### Computed band gaps of crystals that contain oxygen

For 11 crystals that contain oxygen we calculated the band gaps with SCAN in VASP 6.6.1, and the table collects the results. We took the structures as relaxed with r2SCAN and did not relax them again. The mean atomic mass is just the formula's atomic masses averaged, so it is not an output of the calculations.

| crystal | mean atomic mass (u) | band gap (eV) |
|---|---|---|
| Zr2TiO6 (I4/mmm) | 36 | 1.77 |
| B6O (R-3m) | 12 | 2.13 |
| Sr2NbSnO6 (P4/mmm) | 48 | 0.00 |
| SrTi2PbO6 (P4/mmm) | 49 | 2.31 |
| Sr2CuO3 (Immm) | 48 | 0.00 |
| Pb2Bi2O7 (Fd-3m) | 86 | 0.00 |
| TiSiO4 (C2/m) | 23 | 2.99 |
| ScBO3 (R-3c) | 21 | 4.85 |
| W2MoO9 (P-3m1) | 51 | 0.54 |
| In2CO (P3m1) | 64 | 0.00 |
| Ba2CuO3 (Immm) | 64 | 0.00 |

In general, a larger band gap comes with a lower mean atomic mass in this table, with some exceptions. W2MoO9 and Sr2NbSnO6 go against the trend. W2MoO9 has the larger band gap of the two (0.54 eV versus 0.00 eV), but its mean atomic mass of 51 u is higher than the 48 u we get for Sr2NbSnO6.